Lattice parameter a and density for a set of crystals with the rock-salt structure

Each row gives one of 11 crystals with the rock-salt structure. The columns hold the lattice parameter a and density, as calculated with PET-OMat-S in UPET 0.3.1.

| crystal | a (Å) | density (g/cm³) |
|---|---|---|
| YbO | 4.7030 | 12.071 |
| HoSe | 5.7293 | 8.614 |
| NbN | 4.4551 | 8.031 |
| CuH | 3.8960 | 7.251 |
| MnAs | 5.1595 | 6.280 |
| AgBr | 5.8388 | 6.266 |
| LaAs | 6.1955 | 5.973 |
| YAs | 5.8302 | 5.491 |
| ScAs | 5.4912 | 4.809 |
| CsI | 7.8612 | 3.552 |
| RbI | 7.4929 | 3.353 |

The density is highest for YbO, with 12.071 g/cm³. It is lowest for RbI, with 3.353 g/cm³. Sorting by lattice parameter a roughly sorts by density in the opposite direction. The match is not exact. AgBr has a larger lattice parameter a than ScAs, at 5.8388 Å against 5.4912 Å. Yet its density is higher, at 6.266 g/cm³ against 4.809 g/cm³. In the series ScAs 4.809 g/cm³, YAs 5.491 g/cm³, LaAs 5.973 g/cm³, one element moves down its group of the periodic table. The density rises at each step.